Calculated formation energy, elastic constant C12 and lattice parameter a of crystals with the antifluorite structure

The 15 crystals with the antifluorite structure in the table below are compared by their formation energy, elastic constant C12 and lattice parameter a, which were computed with UPET 0.3.1 at the PET-OMat-S level.

```
crystal,formation energy (eV/atom),C12 (GPa),a (Å)
Li2S,-1.361,18.7,5.697
Mg2Pb,-0.045,19.2,6.912
Mg2Ge,-0.270,24.5,6.411
Mg2Si,-0.148,28.3,6.366
In2Cu,-0.023,40.8,6.370
Cd2Ge,0.112,42.5,6.617
Zn2Ge,0.079,51.7,6.050
Al2Cu,-0.186,70.6,5.772
In2Ir,-0.185,88.6,6.423
Al2Mo,0.445,95.6,6.076
Al2Ru,-0.321,103.7,5.861
Co2P,-0.592,110.4,5.155
Ir2P,-0.409,131.8,5.590
Pd2Si,-0.638,137.9,5.726
Ru2P,-0.315,151.7,5.542
```

The lattice parameter a and the formation energy appear to be linked, since a larger lattice parameter a generally comes with a higher formation energy in this set. Not all crystals fit this pattern, as the case of Mg2Pb and Al2Mo shows: the lattice parameter a of Mg2Pb is larger (6.912 Å against 6.076 Å), while its formation energy is lower (−0.045 eV/atom against 0.445 eV/atom).